# A table of density and lattice parameter a for crystals of space group Pm-3m that contain carbon

Below are the density and lattice parameter a of 17 crystals of space group Pm-3m that contain carbon. They come from PET-OMat-S calculations in UPET.

| crystal | density (g/cm³) | a (Å) |
|---|---|---|
| NbC | 6.258 | 4.3711 |
| TaNb3C4 | 9.263 | 4.4982 |
| CdNi3C | 8.706 | 3.8556 |
| YC6 | 4.068 | 4.0352 |
| Lu3TlC | 11.278 | 4.7790 |
| Ti3InC | 5.864 | 4.2464 |
| Ru3SnC | 10.530 | 4.0903 |
| Sc3TlC | 6.169 | 4.5558 |
| Co3SnC | 9.021 | 3.8396 |
| LiCo3C | 6.327 | 3.7174 |
| NdRh3C | 10.241 | 4.2245 |
| GaCd3C | 6.812 | 4.6742 |
| AlCo3C | 6.969 | 3.7185 |
| MgCo3C | 6.600 | 3.7709 |
| Ta4P3C | 11.443 | 4.9360 |
| Zr3TiC4 | 6.174 | 4.6322 |
| Mn3SnC | 8.310 | 3.8942 |

Lattice parameter a and density vary without a clear pattern across the table. Compare Ti3InC and NdRh3C. Their lattice parameters a, 4.2464 Å and 4.2245 Å, are almost equal. Their densities, 5.864 g/cm³ and 10.241 g/cm³, are clearly different.